What follows is a table of 8 crystals of space group I-4. The band gap, shear modulus and Debye temperature given for each were calculated in GPAW with r2SCAN.

\begin{tabular}{lrrr}
\hline
crystal & band gap (eV) & shear modulus (GPa) & elastic Debye temperature (K) \\
\hline
In2CdTe4 & 1.355 & 14.42 & 160.7 \\
AlGaAg2Te4 & 1.170 & 18.04 & 191.9 \\
Li2ZnSiS4 & 3.797 & 23.45 & 377.2 \\
ZnInCdCuS4 & 0.895 & 25.82 & 282.9 \\
Mg2SiGeAs4 & 1.452 & 30.71 & 323.9 \\
Mg2SiGeP4 & 1.735 & 36.14 & 442.2 \\
ZnBeGaCuS4 & 2.367 & 43.78 & 424.9 \\
Be2SiGeAs4 & 0.879 & 60.64 & 450.3 \\
\hline
\end{tabular}

The band gap and the Debye temperature do not appear to be related in any clear way for these crystals. Whether all of these crystals can be made is not something a calculation of this kind can show, and some are known only on paper.